### Crystals of space group F-43m that contain ruthenium compared by shear modulus and density

None of the numbers in this table were measured. They are the shear modulus and density of 8 crystals of space group F-43m that contain ruthenium, computed with PBEsol in Quantum ESPRESSO. One column is different in kind: the mean atomic mass is simply worked out from the formula of each crystal.

| crystal | shear modulus (GPa) | mean atomic mass (u) | density (g/cm³) |
|---|---|---|---|
| TaRuWMo | 122 | 140 | 15.15 |
| TaNbRuW | 121 | 140 | 14.67 |
| HfAl2Ru | 33 | 83 | 8.90 |
| ZnCoRuGe | 84 | 75 | 10.07 |
| AlCu2Ru | 61 | 64 | 8.54 |
| ZrAl2Ru | 41 | 62 | 6.53 |
| TiAl2Ru | 55 | 51 | 5.95 |
| Li2AlRu | 41 | 35 | 4.52 |

The shear modulus and the density are broadly linked, in that crystals with a higher shear modulus mostly show a higher density. The tendency does not hold everywhere. Compared with HfAl2Ru, TiAl2Ru has a higher shear modulus (55 GPa against 33 GPa) but a lower density (5.95 g/cm³ against 8.90 g/cm³).